# Crystals of the CdI2 type compared by bulk modulus and minimum optical phonon frequency

The table below lists 6 crystals of the CdI2 type with their bulk modulus and minimum optical phonon frequency, all calculated with PBE+D3(BJ) in Quantum ESPRESSO.

```
crystal,bulk modulus (GPa),min. optical phonon at Γ (cm⁻¹)
SnO2,62.0,390
CdCl2,20.7,129
SnSe2,34.9,124
BaCl2,14.2,119
MgBr2,19.9,94
MgI2,17.7,67
```

Broadly speaking, the crystals whose bulk modulus is higher are also the ones whose minimum optical phonon frequency is higher. For SnSe2 against CdCl2 it works the other way: the higher bulk modulus belongs to SnSe2 (34.9 GPa against 20.7 GPa), but the minimum optical phonon frequency of SnSe2 is lower (124 cm⁻¹ against 129 cm⁻¹). Looking at the bulk modulus, SnO2 comes out on top with 62.0 GPa, and BaCl2 comes last with 14.2 GPa.